Crystals that contain carbon: shear modulus, minimum direct gap and phonon-limited hole mobility at 300 K

Listed are 8 crystals that contain carbon with their shear modulus, minimum direct gap and phonon-limited hole mobility at 300 K, as calculated with PBEsol in Quantum ESPRESSO. The mobility also draws on other calculations: HSE06 bands from VASP, and GGA electron–phonon couplings from Quantum ESPRESSO.

<table>
<tr><th>crystal</th><th>structure</th><th>shear modulus (GPa)</th><th>minimum direct gap (eV)</th><th>hole mobility at 300 K (cm²/(V s))</th></tr>
<tr><td>SiC</td><td>P-6m2</td><td>157.86</td><td>2.67</td><td>293</td></tr>
<tr><td>Be2C</td><td>antifluorite</td><td>238.37</td><td>4.13</td><td>882</td></tr>
<tr><td>SiC</td><td>zinc blende</td><td>187.18</td><td>4.46</td><td>169</td></tr>
<tr><td>LiBC</td><td>P6_3/mmc</td><td>136.02</td><td>1.35</td><td>107</td></tr>
<tr><td>SiC</td><td>wurtzite</td><td>184.40</td><td>3.86</td><td>133</td></tr>
<tr><td>MgAl2C2</td><td>P-3m1</td><td>94.98</td><td>2.94</td><td>55</td></tr>
<tr><td>Sc4C3</td><td>R-3m</td><td>41.42</td><td>0.19</td><td>60</td></tr>
<tr><td>SiC</td><td>Imm2</td><td>130.73</td><td>1.49</td><td>747</td></tr>
</table>

Crystals with a higher shear modulus mostly have a higher phonon-limited hole mobility at 300 K. One exception is SiC (wurtzite) compared with SiC (Imm2): its shear modulus is higher (184.40 GPa against 130.73 GPa), but its phonon-limited hole mobility at 300 K is lower (133 cm²/(V s) against 747 cm²/(V s)).